Worked example: effective hole mass and density of crystals that contain nitrogen

In this exercise we work with 8 crystals that contain nitrogen, whose effective hole mass and density were computed at the LDA level in SIESTA 5.4.2.

| crystal | hole mass (mₑ) | density (g/cm³) |
|---|---|---|
| BN (Fmm2) | 0.9 | 2.40 |
| BN (wurtzite) | 0.7 | 3.54 |
| Al2GaN3 (P3m1) | 0.7 | 4.35 |
| Mg2GeSnN4 (Pc) | 0.5 | 4.81 |
| Sc4InN5 (C2/m) | 0.5 | 5.40 |
| Sc2InN3 (C2/m) | 0.5 | 5.98 |
| ZnSiN2 (R-3m) | 0.7 | 6.02 |
| In3BN4 (Cmc2_1) | 1.2 | 7.02 |

For this set, knowing effective hole mass tells us little about density.